# Point defects in crystals that contain silicon: calculated maximum atomic spin moment and gap between filled and empty levels

This table collects calculated maximum atomic spin moment and gap between filled and empty levels for 8 point defects in crystals that contain silicon, obtained with PBE+D3 in VASP. The structures were not relaxed with the method used here but with PBEsol.

```
crystal,crystal structure,defect,max. spin moment of an atom (μB),gap between filled and empty levels (eV)
Si2N2O,Cmc2_1,"N vacancy, cell of 29 atoms",0.1,0.768
SiO2,C222_1,"Ga-doped, cell of 36 atoms",0.1,0.000
SiGeO4,C2,"Al-doped, cell of 36 atoms",0.2,0.030
Si3N4,I-43d,"C-doped, cell of 28 atoms",0.3,0.883
Si2GeN4,P2_1/m,"C-doped, cell of 28 atoms",0.4,0.670
Si5GeN8,Pm,"C-doped, cell of 28 atoms",0.4,0.621
Si3Ge3N8,R3,"Ge vacancy, cell of 27 atoms",0.5,0.000
Si3GeO8,C2,"Si vacancy (site 2 of 2), cell of 47 atoms",0.7,0.672
```

No clear trend links the gap between filled and empty levels to the maximum atomic spin moment here. For the 5 crystals that contain germanium, the mean maximum atomic spin moment is 0.4 μB, against 0.2 μB for the rest. C-doped Si2GeN4 and the Si vacancy in Si3GeO8 have nearly the same gap between filled and empty levels (0.670 eV and 0.672 eV) but clearly different maximum atomic spin moments (0.4 μB and 0.7 μB).